The following table collects the substitution energy and maximum gap near the Fermi level for 11 point defects in crystals that contain oxygen. Every entry comes from a calculation with PBE in Quantum ESPRESSO 7.5.

| crystal | crystal structure | defect | substitution energy (eV) | max. gap near the Fermi level (eV) |
|---|---|---|---|---|
| SiO2 | R32 | C-doped, cell of 27 atoms | 6.16 | 5.468 |
| MgZnO2 | R-3m | Cu-doped, +1% biaxial strain in the (0001) plane, cell of 28 atoms | 2.21 | 1.240 |
| Mg2Al3GaO8 | C2/m | Zn-doped, cell of 28 atoms | 2.98 | 3.101 |
| Mg2ZnO3 | C2/c | Li-doped, cell of 36 atoms | 0.02 | 2.896 |
| SnO2 | Cmmm | Ga-doped, −2.4% biaxial strain in the (110) plane, cell of 24 atoms | 1.34 | 1.224 |
| MgO | rock salt | Sb-doped, cell of 54 atoms | 8.54 | 2.957 |
| Ba2ZrTiO6 | Fm-3m | Rb-doped, cell of 40 atoms | 4.36 | 2.387 |
| Y2O3 | Ia-3 | Mg-doped, cell of 40 atoms | 5.23 | 4.025 |
| ZrHf3O8 | Pmm2 | Cl-doped, cell of 24 atoms | 5.09 | 3.750 |
| NbBiO4 | P2/c | Zr-doped, cell of 24 atoms | -0.17 | 2.210 |
| Mg2ZnCdO4 | P4/mmm | Na-doped, cell of 32 atoms | 2.26 | 0.440 |

The largest maximum gap near the Fermi level in the table belongs to C-doped SiO2 (5.468 eV). The smallest belongs to Na-doped Mg2ZnCdO4 (0.440 eV). There is a clear tendency here: where the substitution energy is higher, the maximum gap near the Fermi level is usually larger too. A departure from this is found for Na-doped Mg2ZnCdO4 and Li-doped Mg2ZnO3. Although the substitution energy of Na-doped Mg2ZnCdO4 is higher (2.26 eV versus 0.02 eV), its maximum gap near the Fermi level is smaller (0.440 eV versus 2.896 eV). Likewise, compare Ga-doped SnO2 with Zr-doped NbBiO4. Although Ga-doped SnO2 has the higher substitution energy of the two (1.34 eV against -0.17 eV), its maximum gap near the Fermi level is smaller (1.224 eV against 2.210 eV). The mean maximum gap near the Fermi level is 1.525 eV for the 3 crystals that contain zinc and 3.140 eV for those that do not. These are neutral defects, and the energies count atoms as exchanged with the pure elements.